Crystals that contain silver: shear modulus and elastic constant C44

This table gives calculated values of shear modulus and elastic constant C44 for 16 crystals that contain silver. The calculations were done with LDA in SIESTA 5.4.2.

| crystal | shear modulus (GPa) | C44 (GPa) |
|---|---|---|
| K2InAgCl6 (Fm-3m) | 8 | 2.83 |
| InAgO (P4/mmm) | 8 | 4.16 |
| InAgAu3 (P3m1) | 12 | 11.82 |
| Cs2InAgCl6 (Fm-3m) | 16 | 12.19 |
| CdAg2GeTe4 (I-42m) | 13 | 18.57 |
| LiAl2AgTe4 (I-4) | 15 | 21.26 |
| AlCd2AgTe4 (I-42m) | 16 | 21.79 |
| AlCd2AgSe4 (I-42m) | 16 | 22.03 |
| AlCd2AgS4 (I-42m) | 19 | 26.61 |
| AlAg (R-3m) | 33 | 35.08 |
| MgAgF3 (cubic perovskite) | 50 | 39.53 |
| NaAg2 (cubic Laves) | 32 | 40.11 |
| AgAu3 (Cu3Au type) | 33 | 57.27 |
| Li2AgGe (Heusler) | 28 | 63.15 |
| LiAgPtSn (F-43m) | 24 | 64.82 |
| ZrZnAg2 (Heusler) | 37 | 77.29 |

There is a tendency here: the higher the elastic constant C44, the higher the shear modulus. It does not hold for every pair. Compared with MgAgF3, LiAgPtSn has the higher elastic constant C44 (64.82 GPa against 39.53 GPa), yet its shear modulus of 24 GPa is lower than the 50 GPa of MgAgF3. The 4 crystals that contain indium have a mean shear modulus of 11 GPa, while the rest have a mean of 26 GPa.